This table holds maximum zone-centre phonon frequency without LO shift, minimum optical phonon frequency and band gap for 7 crystals of space group Cm that contain germanium. The values come from r2SCAN calculations run in the unnamed plane-wave code.

```
crystal     max. phonon at Γ, no LO shift (cm⁻¹)  min. optical phonon at Γ (cm⁻¹)  band gap (eV)
ZrHfGe2O8                                  892.6                           105.51          4.543
SiGeN2O                                   1007.5                           216.22          4.368
Sc2GeSnO7                                  969.5                            52.86          4.266
Si7Ge                                      509.8                           102.11          0.750
GePb3TeSe3                                 186.6                           -29.55          0.451
Si10GeC                                    683.5                           111.52          0.172
Li2GeSe3                                   474.2                            33.87          0.156
```

- No crystal here exceeds the band gap of ZrHfGe2O8, which is 4.543 eV, and none falls below that of Li2GeSe3, which is 0.156 eV.
- There is a tendency for the band gap to be larger in crystals whose maximum zone-centre phonon frequency without LO shift is higher.
- The tendency does not hold for SiGeN2O and ZrHfGe2O8. The maximum zone-centre phonon frequency without LO shift of SiGeN2O is higher, at 1007.5 cm⁻¹ against 892.6 cm⁻¹, but its band gap is smaller: 4.368 eV against 4.543 eV.
- Averaged over the 3 crystals that contain oxygen, the band gap is 4.392 eV, against 0.382 eV for the rest.

In the table above, a negative phonon frequency stands for an imaginary one, which means the structure is not stable in this form.